### Point defects in crystals that contain iodine: change in volume per atom, maximum atomic spin moment and gap between filled and empty levels

We tabulate the change in volume per atom, maximum atomic spin moment and gap between filled and empty levels for 13 point defects in crystals that contain iodine. Every entry was calculated. The method is PBEsol, and the program is VASP.

```
crystal     crystal structure                                              defect  change in volume (%)  max. spin moment of an atom (μB)  gap between filled and empty levels (eV)
K3Mo2IO7             P6_3/mmc                           V-doped, cell of 26 atoms                 −1.37                              0.24                                      0.00
CsIO3                     R3m    25% Si, −1.6% biaxial strain in the (0001) plane                  0.61                              0.13                                      0.00
CsI3                     Pnma                          Se-doped, cell of 32 atoms                 −0.03                              0.20                                      0.30
MgScSe2I                I-4m2                          Ti-doped, cell of 25 atoms                 −1.04                              0.75                                      0.03
Cs2Ni3P2I2               Fmm2                                            8.33% Cu                  0.65                              0.12                                      0.08
BaIF                   P4/nmm                           S-doped, cell of 24 atoms                  3.54                              0.31                                      0.00
ZnI2O6                   P2_1                                            12.5% Si                 −3.62                              0.17                                      0.13
Cs2ZrI6                 Fm-3m                                              25% Ba                 −0.93                              0.35                                      0.00
KI                       Immm  6.25% Te, −2.25% biaxial strain in the (110) plane                  0.59                              0.41                                      0.17
NaI                 rock salt                                              25% Te                 −0.70                              0.39                                      0.00
CsRbAg4I6                Amm2                                            8.33% Te                 −0.81                              0.34                                      0.27
CsRbIBr                P4/mmm                                            12.5% Te                 −0.17                              0.41                                      0.00
GdBi2IO4               P4/mmm                           Y-doped, cell of 32 atoms                 −0.36                              6.78                                      1.36
```

The change in volume per atom does not follow the maximum atomic spin moment in any clear way here. Of all crystals here, Y-doped GdBi2IO4 has the largest maximum atomic spin moment. Its value is 6.78 μB. The smallest maximum atomic spin moment is that of Cs2Ni3P2I2 with 8.33% Cu, at 0.12 μB.